# Crystals of four elements, calculated density of states near the Fermi level and formation energy

Calculated values (PBE, CP2K) of the density of states near the Fermi level and formation energy are tabulated for 12 crystals of four elements. The column of mean atomic mass was obtained from the formula alone.

```
crystal	mean atomic mass (u)	DOS within 0.2 eV of the Fermi level (states/eV per atom)	formation energy (eV/atom)
Ga3Pt3BC (Amm2)	102	0.44	0.3571
ScGaGeTe4 (I-4m2)	100	0.56	-0.5129
PtSiSnC (P3m1)	88	0.40	0.1587
ZrHfMoN3 (Imm2)	68	0.40	-1.1523
SrTa2SnO6 (P4/mmm)	66	0.40	-2.4761
ScNbInC (P6_3mc)	66	0.34	-0.5976
ZrTi2PtSi4 (Pm)	62	0.45	-0.6392
La2AlBiO6 (P4/mmm)	61	0.13	-2.1932
CoNi2IrSi4 (Pm)	60	0.37	-0.5118
Si4SnPbC4 (Imm2)	49	0.17	0.2991
HfSi4Ge2C3 (I-4m2)	47	0.28	0.1803
SrCaNb2O6 (P4/mmm)	41	0.26	-2.7730
```

ScGaGeTe4 has the highest density of states near the Fermi level (0.56 states/eV per atom) and La2AlBiO6 the lowest density of states near the Fermi level (0.13 states/eV per atom). Where the mean atomic mass is higher, the density of states near the Fermi level is mostly higher too. PtSiSnC and ZrTi2PtSi4 run against this. PtSiSnC has the higher mean atomic mass (88 u against 62 u), but its density of states near the Fermi level, 0.40 states/eV per atom, is lower than the 0.45 states/eV per atom of ZrTi2PtSi4. A mean density of states near the Fermi level of 0.26 states/eV per atom is found for the 3 crystals that contain oxygen, against 0.38 states/eV per atom for the rest.